Calculated density, volume per atom and formation energy of crystals of space group Pm that contain phosphorus

Consider 6 crystals of space group Pm that contain phosphorus. For each of them, density, volume per atom and formation energy were calculated with PBE, using VASP, and the results are collected in the table.

```
crystal        density (g/cm³)  volume per atom (Å³)  formation energy (eV/atom)
Ga4In2SbAs4P               5.1                26.154                      -0.260
ZrHfAs2P2                  7.4                17.926                      -0.872
Ga6Sb3As2P                 5.1                26.221                      -0.230
Al8As7P                    3.5                23.189                      -0.503
Al3In3SbAs2P3              4.2                25.747                      -0.325
Ga5As2P2N                  4.8                19.953                      -0.241
```

Reading down the column, Ga6Sb3As2P has the highest formation energy, -0.230 eV/atom, and ZrHfAs2P2 the lowest, -0.872 eV/atom. Formation energy and volume per atom tend to move together here, a higher formation energy mostly coming with a larger volume per atom. Against the tendency, Ga5As2P2N combines a higher formation energy than Al3In3SbAs2P3 (-0.241 eV/atom against -0.325 eV/atom) with a volume per atom that is smaller (19.953 Å³ against 25.747 Å³). Among the crystals, 3 contain gallium. Their mean formation energy is -0.244 eV/atom, while that of the others is -0.567 eV/atom.